Calculated net spin moments per atom for crystals that contain platinum

Calculated net spin moments per atom of 17 crystals that contain platinum (r2SCAN, GPAW). Geometries come from a prior relaxation with PBE. The mean atomic mass column comes from the formula alone. Calculations of this kind cannot tell whether each crystal can be made, and some of them exist only on paper.

```
crystal	net moment per atom (μB)	mean atomic mass (u)
FePt3 (Cu3Au type)	1.2	160
Ag2PtIr (Pmm2)	0.1	151
NiCuPt2 (P-6m2)	0.3	128
MnGaPtOs (F-43m)	1.0	127
NiPt (P4/mmm)	0.7	127
NiPt (WC type)	0.6	127
FePt (P4/mmm)	1.8	125
FePt (CsCl type)	1.8	125
LaFePtSn2 (I-4m2)	0.6	125
MnGaPtRu (F-43m)	1.0	105
Ni3Pt (Cu3Au type)	0.7	93
MnCo2Pt (P4mm)	1.9	92
Fe3Pt (Cu3Au type)	2.3	91
AlFeNiPt (F-43m)	0.9	84
V3Zn8Pt (P4/mmm)	0.4	73
Mn4Ni5Pt (P4/mmm)	1.9	71
LiCuPt2O6 (R32)	0.2	56
```

The net spin moment per atom ranges from 0.1 μB for Ag2PtIr to 2.3 μB for Fe3Pt. Here the mean atomic mass says little about the net spin moment per atom. For NiPt (WC type) the mean atomic mass is 127 u and the net spin moment per atom 0.6 μB, for FePt (P4/mmm) they are 125 u and 1.8 μB. Similar mean atomic mass, clearly different net spin moment per atom.